**Table of crystals of three elements with volume per atom, density and formation energy**

The table holds 13 crystals of three elements. It lists their volume per atom, density and formation energy. VASP was used to compute these with BEEF-vdW. Mean atomic mass is taken from the formula. It is not part of the computed results.

```
crystal   structure  volume per atom (Å³)  density (g/cm³)  formation energy (eV/atom)  mean atomic mass (u)
Zr5CdPb3   P6_3/mcm                23.279             9.43                       -0.19                   132
AgAuBi8        C222                31.992            10.26                        0.07                   198
FeRu5Sn6       C2/m                20.144             8.75                       -0.01                   106
HfNiSi2      Pmn2_1                14.207             8.57                       -0.54                    73
TiNiSi2      Pmn2_1                13.074             5.17                       -0.52                    41
AlIn4Sb5        R3m                35.935             5.06                       -0.10                   110
TaV3C4        Pm-3m                 9.689             8.18                       -0.47                    48
CuPd2Sn     Heusler                16.242            10.10                       -0.39                    99
NaBeBi     P6_3/mmc                25.533             5.22                        0.05                    80
NiPd7B4          Cm                12.758             9.19                       -0.19                    71
AlGaCo2      P4/mmm                11.832             7.53                       -0.43                    54
InCuPd2     Heusler                16.202            10.02                       -0.38                    98
PtRhMo2        Pmm2                15.193            13.39                       -0.25                   122
```

Crystals with a larger volume per atom mostly have a higher formation energy as well. This is a tendency, not a strict rule. Compare CuPd2Sn with NiPd7B4. The volume per atom is larger for CuPd2Sn, at 16.242 Å³ against 12.758 Å³. The formation energy of CuPd2Sn, -0.39 eV/atom, is nevertheless lower than that of NiPd7B4, -0.19 eV/atom.

HfNiSi2 and AlGaCo2 are also an exception. HfNiSi2 has the larger volume per atom, with 14.207 Å³ against 11.832 Å³. Yet its formation energy is lower, with -0.54 eV/atom against -0.43 eV/atom. Split the table by whether the crystals contain nickel. The 3 that do have a mean formation energy of -0.42 eV/atom. The rest have -0.21 eV/atom. AgAuBi8 has the highest formation energy in the table, at 0.07 eV/atom. HfNiSi2 has the lowest, at -0.54 eV/atom.